**Zinc vacancies in crystals that contain sulfur: calculated maximum shift of a host atom and outward shift of the neighbours**

For 12 zinc vacancies in crystals that contain sulfur, the maximum shift of a host atom and outward shift of the neighbours were calculated with PET-OMat-S+D3(BJ) in UPET 0.3.1. The values are collected in the following table.

| crystal | crystal structure | defect | max. shift of a host atom (Å) | mean outward shift of neighbours (Å) |
|---|---|---|---|---|
| Zn6Te5S | P-4m2 | Zn vacancy (site 2 of 3), cell of 23 atoms | 0.23 | -0.222 |
| MgZn5Se3S3 | P3m1 | Zn vacancy (site 4 of 5), cell of 35 atoms | 0.18 | -0.164 |
| Zn5SeS4 | I-4 | Zn vacancy (next to 3 S and 1 Se), cell of 29 atoms | 0.22 | -0.133 |
| Zn3Se2S | P3m1 | Zn vacancy (next to 1 S and 3 Se), cell of 23 atoms | 0.13 | -0.127 |
| ZnS | P3m1 | Zn vacancy (site 1 of 8), cell of 47 atoms | 0.16 | -0.109 |
| Zn5CdS6 | P3m1 | Zn vacancy (site 2 of 5), cell of 35 atoms | 0.30 | -0.105 |
| Zn6TeSeS4 | P3m1 | Zn vacancy (site 3 of 6), cell of 35 atoms | 0.26 | -0.091 |
| Zn3CdS4 | P3m1 | Zn vacancy (site 2 of 3), cell of 31 atoms | 0.23 | -0.078 |
| ZnHgS2 | Cm | Zn vacancy, +0.5% biaxial strain in the (10-10) plane, cell of 31 atoms | 0.26 | -0.066 |
| Zn3CdHgS5 | R3m | Zn vacancy (site 1 of 3), cell of 29 atoms | 0.31 | -0.053 |
| MgZn2CdS4 | P3m1 | Zn vacancy (site 1 of 2), cell of 31 atoms | 0.21 | -0.012 |
| Mg3ZnS4 | Pm-3m | Zn vacancy, cell of 31 atoms | 0.14 | 0.144 |

Within this set, the outward shift of the neighbours does not follow the maximum shift of a host atom in any clear way. With 0.144 Å, the outward shift of the neighbours of the Zn vacancy in Mg3ZnS4 is the largest in the table. That of the Zn vacancy in Zn6Te5S, -0.222 Å, is the smallest. Averaged over the 3 crystals that contain magnesium, the outward shift of the neighbours is -0.011 Å. For the remaining crystals the mean is -0.109 Å.